We take 10 crystals that contain caesium and compare their band gaps, calculated with G0W0@PBE using VASP 6.6.1. Before these calculations, the structures had been relaxed with PBEsol. Unlike the other columns, the mean atomic mass is fixed by the formula rather than calculated.

```
crystal                     mean atomic mass (u)  band gap (eV)
CsCdBr3 (cubic perovskite)                  97.0            1.9
CsPbI3 (P4/mbm)                            144.2            2.1
CsCdCl3 (cubic perovskite)                  70.3            3.5
Cs4IClF2 (P4/m)                             91.5            5.5
Cs3I2Br (P4/mmm)                           122.1            6.0
CsN3 (P4/mmm)                               43.7            6.0
CsCdF3 (cubic perovskite)                   60.5            6.1
CsKCl2 (R-3m)                               60.7            7.7
Cs2NaYCl6 (Fm-3m)                           59.0            8.0
CsCaF3 (cubic perovskite)                   46.0           10.5
```

The band gap spans from CsCdBr3, at 1.9 eV, to CsCaF3, at 10.5 eV. Band gap and mean atomic mass roughly move against each other: where the band gap is larger, the mean atomic mass is mostly lower. Take Cs3I2Br and CsCdCl3: the band gap is larger for Cs3I2Br (6.0 eV against 3.5 eV), but the mean atomic mass is higher (122.1 u against 70.3 u). Cs3I2Br and CsCdF3 match in band gap, 6.0 eV to 6.1 eV, yet differ clearly in mean atomic mass, 122.1 u to 60.5 u. Swap one element for the next one down the group and the band gap goes down: CsCdF3 6.1 eV, CsCdCl3 3.5 eV, CsCdBr3 1.9 eV.